## Sheets that contain selenium: mean nearest-neighbour distance, band gap and energy above the bulk

The mean nearest-neighbour distance, band gap and energy above the bulk shown here for 9 sheets that contain selenium were not measured but calculated, with PBE+D3 as implemented in SIESTA.

| crystal | form | mean nearest-neighbour distance (Å) | band gap (eV) | energy above the bulk (J/m²) |
|---|---|---|---|---|
| GaSe | 3 layers | 2.48 | 1.137 | 0.3 |
| Ga2In2Se3S | 2 layers | 2.56 | 1.066 | 0.3 |
| Sn4Se3S5 | single layer | 2.65 | 0.983 | 0.4 |
| Bi2Sb2Te3Se3 | single layer | 2.94 | 0.788 | 0.4 |
| BiSb3Te3Se3 | single layer | 2.91 | 0.787 | 0.4 |
| Sb4SeS5 | single layer | 2.74 | 0.712 | 0.3 |
| BiSbTe2Se | 2 layers | 3.02 | 0.433 | 0.5 |
| Sb2TeSeS | 2 layers | 2.90 | 0.296 | 0.5 |
| LiSbSe2 | 2 layers | 2.72 | 0.000 | 0.6 |

The band gap was largest for GaSe, at 1.137 eV, and smallest for LiSbSe2, at 0.000 eV. In most cases, a larger band gap was accompanied by a lower energy above the bulk. A comparison of Sn4Se3S5 and Sb4SeS5 gave a contrary result: Sn4Se3S5 had a larger band gap (0.983 eV, against 0.712 eV for Sb4SeS5), but its energy above the bulk was higher (0.4 J/m², against 0.3 J/m²). Averaged over the 6 crystals that contain antimony, the band gap was 0.503 eV, compared with 1.062 eV for the remaining crystals.